Results for crystals of space group Fm-3m: phonon-limited resistivity at 300 K, density of states near the Fermi level and formation energy

The table below lists the phonon-limited resistivity at 300 K, density of states near the Fermi level and formation energy of 18 crystals of space group Fm-3m, calculated with r2SCAN in the unnamed code.

```
crystal,resistivity from phonons at 300 K (μΩ cm),DOS within 0.2 eV of the Fermi level (states/eV per atom),formation energy (eV/atom)
NiCu7,2.60,0.315,0.006
Cu7Au,2.83,0.295,0.004
InAg7,4.27,0.191,-0.031
NbMo3,5.83,0.507,-0.093
InCu6Sn,6.00,0.271,0.051
Al7Ag,7.14,0.276,0.022
InAg6Sn,8.02,0.285,0.010
TiRh7,8.33,0.838,-0.356
TiMo3,8.60,0.782,-0.109
AlIr7,8.85,0.717,-0.243
TiIr7,9.17,0.580,-0.406
Nb3W,11.15,1.065,-0.024
Nb3Mo,11.51,1.071,-0.058
Ba2ZrTaO6,16.18,0.198,-3.376
Ba2TiTaO6,16.71,0.234,-3.331
Ba2HfTaO6,16.85,0.203,-3.383
AlPd7,17.52,1.269,-0.322
Pt7Sn,28.89,1.065,-0.187
```

The phonon-limited resistivity at 300 K ranged from 2.60 μΩ cm for NiCu7 to 28.89 μΩ cm for Pt7Sn. On the whole, the phonon-limited resistivity at 300 K tended to be lower where the formation energy was higher. Nb3Mo and TiRh7 went against the tendency. The formation energy was higher for Nb3Mo (-0.058 eV/atom) than for TiRh7 (-0.356 eV/atom), while the phonon-limited resistivity at 300 K of Nb3Mo (11.51 μΩ cm) was higher than that of TiRh7 (8.33 μΩ cm). Another case that did not fit was InAg6Sn compared with InAg7. With 0.010 eV/atom, InAg6Sn had the higher formation energy of the two (InAg7: -0.031 eV/atom). Its phonon-limited resistivity at 300 K, however, was higher, with 8.02 μΩ cm for InAg6Sn and 4.27 μΩ cm for InAg7. Along Ba2TiTaO6 16.71 μΩ cm, Ba2ZrTaO6 16.18 μΩ cm, Ba2HfTaO6 16.85 μΩ cm, with one element stepping down its group, the phonon-limited resistivity at 300 K changed direction along the way. For the 3 crystals that contain copper, the mean phonon-limited resistivity at 300 K came to 3.81 μΩ cm, compared with 11.93 μΩ cm for the others.